The table below lists the band gap, lattice parameter c and mean nearest-neighbour distance of 6 crystals of space group P-4m2 that contain nitrogen, all calculated with MS2 in GPAW.

| crystal | band gap (eV) | c (Å) | mean nearest-neighbour distance (Å) |
|---|---|---|---|
| AlBN2 | 3.47 | 4.1276 | 1.692 |
| GaAlN2 | 2.88 | 4.4538 | 1.915 |
| ScAlN2 | 2.35 | 4.6605 | 1.972 |
| ScInN2 | 1.31 | 4.8529 | 2.119 |
| InBN2 | 0.91 | 4.6811 | 1.774 |
| GaInN2 | 0.27 | 4.8072 | 2.033 |

On the whole, crystals with a larger mean nearest-neighbour distance also have a larger lattice parameter c, though not every pair follows this. Not all crystals follow this pattern. The mean nearest-neighbour distance is larger for GaAlN2 (1.915 Å) than for InBN2 (1.774 Å), whereas the lattice parameter c of GaAlN2 (4.4538 Å) is smaller than that of InBN2 (4.6811 Å). No crystal here goes above the mean nearest-neighbour distance of ScInN2, which is 2.119 Å, or below that of AlBN2, which is 1.692 Å.